We calculate the mean nearest-neighbour distance and electron affinity of 14 films with (11-20) faces with PBEsol, using GPAW 26.7.0, and collect the results in the table below.

| crystal | crystal structure | film | mean nearest-neighbour distance (Å) | electron affinity (eV) |
|---|---|---|---|---|
| GaAs(11-20) | wurtzite | 4.0 Å | 2.41 | 3.8 |
| ZnHgSeS(11-20) | R3m | 8.1 Å | 2.37 | 4.5 |
| BiP(11-20) | R3m | 6.1 Å | 2.58 | 4.3 |
| LuCuIN(11-20) | P3m1 | 7.4 Å | 2.12 | 2.6 |
| SiSnC2(11-20) | R3m | 6.6 Å | 1.90 | 4.6 |
| GaAlSb2(11-20) | R3m | 8.7 Å | 2.64 | 4.1 |
| InCuSeS(11-20) | P3m1 | 6.0 Å | 2.37 | 4.6 |
| InAuTe2(11-20) | P3m1 | 9.1 Å | 2.73 | 4.2 |
| InBP2(11-20) | P3m1 | 3.6 Å | 2.03 | 4.5 |
| AlInP2(11-20) | P3m1 | 6.0 Å | 2.39 | 4.5 |
| Si2PbC3(11-20) | P3m1 | 8.2 Å | 1.87 | 4.0 |
| NaS(11-20) | P6_3/mmc | 4.5 Å | 2.42 | 2.0 |
| AlGa3Sb4(11-20) | P3m1 | 6.5 Å | 2.64 | 4.5 |
| In2AsP(11-20) | P3m1 | 4.2 Å | 2.51 | 3.6 |

The largest mean nearest-neighbour distance belongs to InAuTe2(11-20), with 2.73 Å. At the other end, the mean nearest-neighbour distance of Si2PbC3(11-20) is smallest, with 1.87 Å. No consistent trend links the electron affinity to the mean nearest-neighbour distance among the crystals listed.